We look at 7 films with (11-20) faces. The table gives their band gap and surface energy. The values were calculated in CP2K 2026.2 with rev-vdW-DF2.

```
crystal         crystal structure   film  band gap (eV)  surface energy (J/m²)
AlGaAsN(11-20)               P3m1  3.6 Å           2.15                   0.27
CdHgS2(11-20)                P3m1  6.2 Å           1.52                   0.40
Ba2N(11-20)                  R-3m  9.9 Å           0.00                   0.42
Pb2SeS(11-20)                R-3m  8.6 Å           1.18                   0.43
CdZnS2(11-20)                P3m1  5.9 Å           2.10                   0.48
LaYO3(11-20)                 P3m1  3.8 Å           2.62                   1.18
HfN(11-20)               wurtzite  5.2 Å           0.00                   1.44
```

Sort the crystals by surface energy. The band gap then rises and falls without a clear trend.